### Overview of band gap and volume per atom for crystals of space group I-4m2

For 10 crystals of space group I-4m2 we calculated the band gap and volume per atom with r2SCAN+D3(BJ)-ATM in the unnamed plane-wave code, and the results are in the table below.

| crystal | band gap (eV) | volume per atom (Å³) |
|---|---|---|
| Hf2SiGeO8 | 5.7 | 11.2 |
| Zr2SiGeO8 | 5.3 | 11.3 |
| Li2MgZrO4 | 3.7 | 9.8 |
| LaTaSiGeO8 | 3.6 | 12.1 |
| HfTiO4 | 2.6 | 12.6 |
| ZrTiO4 | 2.6 | 12.8 |
| Ga3As2P | 1.5 | 21.6 |
| AlGa5In2As8 | 0.8 | 23.9 |
| Ga3SbAs2 | 0.5 | 24.4 |
| ZrZnAgC2 | 0.0 | 18.8 |

There is a rough trend that the volume per atom is smaller where the band gap is larger. AlGa5In2As8 and ZrZnAgC2 go the other way. Although the band gap of AlGa5In2As8 (0.8 eV) is larger than that of ZrZnAgC2 (0.0 eV), the volume per atom of AlGa5In2As8 (23.9 Å³) is larger than that of ZrZnAgC2 (18.8 Å³). Hf2SiGeO8 comes out with the largest band gap, at 5.7 eV, while ZrZnAgC2 has the smallest band gap, at 0.0 eV. These results don't settle whether each crystal can be made. Some of them have only ever existed on paper.